Calculated formation energy, minimum optical phonon frequency, Young's modulus and longitudinal speed of sound of crystals of space group C2/m

This table holds calculated formation energy, minimum optical phonon frequency, Young's modulus and longitudinal speed of sound for 10 crystals of space group C2/m. The calculations used SevenNet-0 and were run in SevenNet.

| crystal | formation energy (eV/atom) | min. optical phonon at Γ (cm⁻¹) | Young's modulus (GPa) | longitudinal speed of sound (km/s) |
|---|---|---|---|---|
| Zn6Te5Se | -0.2420 | -58 | 47.92 | 3.43 |
| SnPb2O6 | -1.0389 | 77 | 93.88 | 3.85 |
| Al3CoIr2 | -0.8488 | 70 | 85.77 | 4.65 |
| TiCu | -0.0766 | 26 | 60.88 | 4.79 |
| HfRuSn2O6 | -1.7278 | 67 | 144.85 | 4.84 |
| MnFe6 | -0.0030 | 89 | 146.00 | 4.94 |
| Ca2HfRuO6 | -2.5886 | 68 | 165.37 | 6.32 |
| WMo3N4 | -0.4233 | 75 | 361.97 | 7.06 |
| Al3InO6 | -2.5974 | 116 | 188.69 | 7.36 |
| Al4GeO8 | -2.7360 | 154 | 224.53 | 8.55 |

Al4GeO8 has the highest longitudinal speed of sound in the table, at 8.55 km/s. Zn6Te5Se has the lowest, at 3.43 km/s. A higher longitudinal speed of sound tends to go with a higher Young's modulus. This is a tendency, not a strict rule.

Compare TiCu with SnPb2O6. The longitudinal speed of sound is 4.79 km/s for TiCu and 3.85 km/s for SnPb2O6. The Young's modulus is 60.88 GPa for TiCu and 93.88 GPa for SnPb2O6, so TiCu has the lower Young's modulus despite its higher longitudinal speed of sound. Mean longitudinal speed of sound: 6.85 km/s for the 3 crystals that contain aluminium, 5.03 km/s for the rest.

In the table below, a phonon frequency with a minus sign is imaginary. The structure is then not stable in the form given.